Using MACE-MPA-0 as implemented in MACE, the density, maximum zone-centre phonon frequency without LO shift and volume per atom of 10 crystals of space group I4/mmm were calculated. The results are shown below. The mean atomic mass is taken from the formula of each crystal, not from the calculations.

| crystal | density (g/cm³) | max. phonon at Γ, no LO shift (cm⁻¹) | volume per atom (Å³) | mean atomic mass (u) |
|---|---|---|---|---|
| TiAu2 | 14.2 | 201.42 | 17.215 | 147 |
| Lu2ZnO4 | 9.5 | 767.56 | 12.015 | 68 |
| Lu2MgO4 | 9.0 | 878.45 | 11.540 | 63 |
| Al6CuPt2 | 6.7 | 297.48 | 16.970 | 68 |
| Y3InN4 | 6.3 | 450.73 | 14.377 | 55 |
| Sr2Zr2Ni3O8 | 5.5 | 530.27 | 13.328 | 44 |
| BaBe2Sb2 | 5.4 | 438.83 | 24.471 | 80 |
| Mg3Sn2As2O2 | 5.0 | 445.46 | 18.204 | 55 |
| NaGa4 | 4.8 | 217.64 | 20.953 | 60 |
| LaCu2PS2 | 4.4 | 242.98 | 22.873 | 60 |

In general, the maximum zone-centre phonon frequency without LO shift tends to be lower where the volume per atom is larger, though not in every case. For BaBe2Sb2 (volume per atom 24.471 Å³, maximum zone-centre phonon frequency without LO shift 438.83 cm⁻¹) and TiAu2 (volume per atom 17.215 Å³, maximum zone-centre phonon frequency without LO shift 201.42 cm⁻¹), the tendency fails: the larger volume per atom belongs to BaBe2Sb2, yet its maximum zone-centre phonon frequency without LO shift is higher. The maximum zone-centre phonon frequency without LO shift is highest for Lu2MgO4 and lowest for TiAu2, with values of 878.45 cm⁻¹ and 201.42 cm⁻¹.